**Table of volume per atom and density for crystals of space group P4/mmm**

We calculated the volume per atom and density of 11 crystals of space group P4/mmm with PBE as implemented in the unnamed plane-wave code, and the values are collected in the table. The mean atomic mass column was determined from the composition alone and did not depend on the calculations.

```
crystal  volume per atom (Å³)  density (g/cm³)  mean atomic mass (u)
K3TeH                    46.4             1.76                  49.2
ScAl3P2                  20.8             2.50                  31.3
TiSi2O4                  10.4             3.84                  24.0
GaCuP                    18.8             4.84                  54.7
V3AlN4                    8.8             5.59                  29.5
HgSi4                    18.1             5.75                  62.6
In4O                     24.7             6.38                  95.1
Al3Os                    14.5             7.77                  67.8
Hf3Br                    25.2            10.15                 153.8
W3MoGe8                  15.4            11.02                 102.4
Cu3Re                    12.8            12.26                  94.2
```

Crystals with a higher density generally had a higher mean atomic mass, although the trend was not strict. Compared with K3TeH, TiSi2O4 had a higher density (3.84 g/cm³ against 1.76 g/cm³) but a lower mean atomic mass (24.0 u against 49.2 u), contrary to the trend. Despite having heavier atoms, K3TeH is less dense than TiSi2O4. Its atoms occupy 46.4 Å³ each, compared with 10.4 Å³ for TiSi2O4, and this accounts for the difference.